Density and lattice parameter a of crystals with the rock-salt structure

The rows hold 6 crystals with the rock-salt structure. Their density and lattice parameter a are calculated values, obtained with BEEF-vdW in VASP 6.6.1. Mean atomic masses follow from the formulas. They are not results of the calculations.

\begin{tabular}{lrrr}
\hline
crystal & density (g/cm³) & mean atomic mass (u) & a (Å) \\
\hline
MgO & 3.458 & 20 & 4.26 \\
ZnS & 4.770 & 49 & 5.14 \\
AlTe & 5.014 & 77 & 5.89 \\
NiSi & 5.371 & 43 & 4.75 \\
YN & 5.764 & 51 & 4.91 \\
CdO & 7.658 & 64 & 4.81 \\
\hline
\end{tabular}

Sort the rows by mean atomic mass, and the lattice parameter a mostly rises along with it. CdO and ZnS go against this. CdO has the higher mean atomic mass (64 u against 49 u) but the smaller lattice parameter a (4.81 Å against 5.14 Å). At the top for lattice parameter a stands AlTe, with 5.89 Å. At the bottom stands MgO, with 4.26 Å.